Density, transverse speed of sound and shear modulus across crystals that contain platinum

Here we have 17 crystals that contain platinum, and for each one the density, transverse speed of sound and shear modulus were calculated with PET-OMat-S, using UPET.

```json
[
  {"crystal": "Fe2Co6Ni6PdPt", "structure": "I-42m", "density (g/cm³)": 10.05, "transverse speed of sound (km/s)": 2.90, "shear modulus (GPa)": 84.6},
  {"crystal": "NiPtMo", "structure": "Imm2", "density (g/cm³)": 13.91, "transverse speed of sound (km/s)": 2.73, "shear modulus (GPa)": 103.4},
  {"crystal": "Co2PdPt", "structure": "Pmmm", "density (g/cm³)": 13.02, "transverse speed of sound (km/s)": 2.61, "shear modulus (GPa)": 88.8},
  {"crystal": "Pt3IrSi4", "structure": "Cm", "density (g/cm³)": 12.26, "transverse speed of sound (km/s)": 2.57, "shear modulus (GPa)": 81.2},
  {"crystal": "NiPt3Si4", "structure": "Cm", "density (g/cm³)": 10.80, "transverse speed of sound (km/s)": 2.46, "shear modulus (GPa)": 65.1},
  {"crystal": "TaNbAl10Pt4", "structure": "Cmmm", "density (g/cm³)": 8.86, "transverse speed of sound (km/s)": 2.43, "shear modulus (GPa)": 52.2},
  {"crystal": "FeNiCu5Pt", "structure": "Amm2", "density (g/cm³)": 10.58, "transverse speed of sound (km/s)": 2.30, "shear modulus (GPa)": 55.8},
  {"crystal": "Ta8Ni3Pt", "structure": "I4/m", "density (g/cm³)": 15.55, "transverse speed of sound (km/s)": 2.25, "shear modulus (GPa)": 78.7},
  {"crystal": "YNiPt4", "structure": "Cmmm", "density (g/cm³)": 14.81, "transverse speed of sound (km/s)": 2.13, "shear modulus (GPa)": 67.5},
  {"crystal": "LaPdPt4", "structure": "Cmmm", "density (g/cm³)": 14.99, "transverse speed of sound (km/s)": 2.11, "shear modulus (GPa)": 66.6},
  {"crystal": "Pd3Pt3Si2Ge", "structure": "Pm", "density (g/cm³)": 12.71, "transverse speed of sound (km/s)": 2.00, "shear modulus (GPa)": 50.9},
  {"crystal": "PdPt3Ge4", "structure": "Pm", "density (g/cm³)": 12.14, "transverse speed of sound (km/s)": 1.94, "shear modulus (GPa)": 45.5},
  {"crystal": "Cu4AgPt", "structure": "Cm", "density (g/cm³)": 11.40, "transverse speed of sound (km/s)": 1.80, "shear modulus (GPa)": 36.9},
  {"crystal": "ZnAgPt2", "structure": "P4/mmm", "density (g/cm³)": 15.01, "transverse speed of sound (km/s)": 1.77, "shear modulus (GPa)": 47.2},
  {"crystal": "Ni2PtSi", "structure": "Pmm2", "density (g/cm³)": 11.58, "transverse speed of sound (km/s)": 1.76, "shear modulus (GPa)": 35.9},
  {"crystal": "Pt4GeS5", "structure": "R-3m", "density (g/cm³)": 10.16, "transverse speed of sound (km/s)": 1.73, "shear modulus (GPa)": 30.5},
  {"crystal": "Rb2Pt3Se4", "structure": "Fmmm", "density (g/cm³)": 6.74, "transverse speed of sound (km/s)": 0.89, "shear modulus (GPa)": 5.3}
]
```

Of all the crystals here, the transverse speed of sound is highest for Fe2Co6Ni6PdPt (2.90 km/s) and lowest for Rb2Pt3Se4 (0.89 km/s). The shear modulus and the transverse speed of sound go the same way on the whole, in that the higher the one, the higher the other, as a rule rather than without fail. An exception is Ta8Ni3Pt: its shear modulus is higher than that of NiPt3Si4 (78.7 GPa against 65.1 GPa), yet its transverse speed of sound is lower (2.25 km/s against 2.46 km/s).